Outward shift of the neighbours and density of states near the Fermi level of selenium vacancies

The table lists the outward shift of the neighbours and density of states near the Fermi level of 10 selenium vacancies. All values were calculated with r2SCAN+D3(BJ) in VASP.

\begin{tabular}{lrrrr}
\hline
crystal & crystal structure & defect & mean outward shift of neighbours (Å) & DOS within 0.4 eV of the Fermi level (states/eV per atom) \\
\hline
Pt5Te2Se8 & P-3m1 & Se vacancy (site 4 of 4), cell of 44 atoms & 0.000 & 0.3 \\
PtSeS & P-3m1 & Se vacancy, cell of 23 atoms & 0.002 & 0.2 \\
ZrPtSe2S2 & P3m1 & Se vacancy (next to 3 Pt), cell of 23 atoms & 0.015 & 0.2 \\
ZrPtTeSe3 & P3m1 & Se vacancy (site 2 of 3), cell of 23 atoms & 0.106 & 0.3 \\
NbWSe4 & P-6m2 & Se vacancy (next to 3 Nb), cell of 23 atoms & 0.179 & 0.2 \\
HfTiTe2Se2 & P3m1 & Se vacancy (next to 3 Hf), cell of 23 atoms & -0.005 & 0.4 \\
NbSe2 & P6\_3/mmc & Se vacancy, cell of 23 atoms & 0.215 & 0.5 \\
TaMoSe2S2 & P-6m2 & Se vacancy, cell of 23 atoms & -0.043 & 0.4 \\
NbW3Se6S2 & P3m1 & Se vacancy (site 5 of 6), cell of 35 atoms & -0.051 & 0.2 \\
TaSnSe4 & P2/m & Se vacancy (next to 2 Sn and 1 Ta), cell of 23 atoms & 0.062 & 0.3 \\
\hline
\end{tabular}

The outward shift of the neighbours varies without a clear pattern as the density of states near the Fermi level changes. The 4 crystals that contain sulfur have a mean outward shift of the neighbours of -0.019 Å. The others have a mean of 0.093 Å.